Calculated values of the longitudinal speed of sound, elastic constant C13, transverse speed of sound and density are reported here for 17 crystals of space group I4/mmm. All calculations were carried out in MACE at the MACE-MPA-0 level.

```json
[
  {"crystal": "NaIn2", "longitudinal speed of sound (km/s)": 2.598, "C13 (GPa)": 18.4, "transverse speed of sound (km/s)": 1.321, "density (g/cm³)": 5.19},
  {"crystal": "PrPd2Sb2", "longitudinal speed of sound (km/s)": 3.575, "C13 (GPa)": 67.6, "transverse speed of sound (km/s)": 1.615, "density (g/cm³)": 8.62},
  {"crystal": "CuPdSn", "longitudinal speed of sound (km/s)": 3.934, "C13 (GPa)": 90.6, "transverse speed of sound (km/s)": 1.789, "density (g/cm³)": 9.29},
  {"crystal": "La4InTe3", "longitudinal speed of sound (km/s)": 3.527, "C13 (GPa)": 10.8, "transverse speed of sound (km/s)": 1.903, "density (g/cm³)": 6.34},
  {"crystal": "HfV2Co2", "longitudinal speed of sound (km/s)": 4.538, "C13 (GPa)": 125.4, "transverse speed of sound (km/s)": 1.963, "density (g/cm³)": 9.21},
  {"crystal": "Hf2W3N5", "longitudinal speed of sound (km/s)": 5.255, "C13 (GPa)": 178.9, "transverse speed of sound (km/s)": 2.334, "density (g/cm³)": 14.59},
  {"crystal": "Ni2PdSi6", "longitudinal speed of sound (km/s)": 6.128, "C13 (GPa)": 129.3, "transverse speed of sound (km/s)": 2.444, "density (g/cm³)": 5.01},
  {"crystal": "Pt3Re", "longitudinal speed of sound (km/s)": 4.870, "C13 (GPa)": 262.1, "transverse speed of sound (km/s)": 2.504, "density (g/cm³)": 21.11},
  {"crystal": "NiCu2Ru", "longitudinal speed of sound (km/s)": 5.277, "C13 (GPa)": 158.4, "transverse speed of sound (km/s)": 2.562, "density (g/cm³)": 9.67},
  {"crystal": "Ti2GaCu", "longitudinal speed of sound (km/s)": 5.219, "C13 (GPa)": 97.8, "transverse speed of sound (km/s)": 2.725, "density (g/cm³)": 6.27},
  {"crystal": "ZrNb2CN2", "longitudinal speed of sound (km/s)": 7.005, "C13 (GPa)": 159.0, "transverse speed of sound (km/s)": 2.796, "density (g/cm³)": 7.53},
  {"crystal": "Hf2Mo3N5", "longitudinal speed of sound (km/s)": 6.250, "C13 (GPa)": 173.9, "transverse speed of sound (km/s)": 2.964, "density (g/cm³)": 10.71},
  {"crystal": "Hf2VN3", "longitudinal speed of sound (km/s)": 6.073, "C13 (GPa)": 176.6, "transverse speed of sound (km/s)": 3.202, "density (g/cm³)": 11.36},
  {"crystal": "Zr2Hf3N5", "longitudinal speed of sound (km/s)": 6.299, "C13 (GPa)": 154.0, "transverse speed of sound (km/s)": 3.396, "density (g/cm³)": 11.00},
  {"crystal": "LiAl3", "longitudinal speed of sound (km/s)": 6.543, "C13 (GPa)": 44.2, "transverse speed of sound (km/s)": 3.433, "density (g/cm³)": 2.24},
  {"crystal": "Mn2Al", "longitudinal speed of sound (km/s)": 6.372, "C13 (GPa)": 126.6, "transverse speed of sound (km/s)": 3.616, "density (g/cm³)": 6.49},
  {"crystal": "Co3Ni2Si10", "longitudinal speed of sound (km/s)": 7.601, "C13 (GPa)": 165.1, "transverse speed of sound (km/s)": 3.731, "density (g/cm³)": 4.86}
]
```

Crystals with a higher transverse speed of sound tend to have a higher longitudinal speed of sound as well. This tendency is not followed by Ti2GaCu and Ni2PdSi6. Although Ti2GaCu has the higher transverse speed of sound (2.725 km/s, compared with 2.444 km/s for Ni2PdSi6), its longitudinal speed of sound of 5.219 km/s is lower than the 6.128 km/s of Ni2PdSi6. A further exception is found for Zr2Hf3N5 and ZrNb2CN2: the transverse speed of sound of Zr2Hf3N5 is higher (3.396 km/s against 2.796 km/s), yet its longitudinal speed of sound is lower (6.299 km/s against 7.005 km/s). Of all entries, Co3Ni2Si10 has the highest longitudinal speed of sound, at 7.601 km/s, while NaIn2 has the lowest, at 2.598 km/s.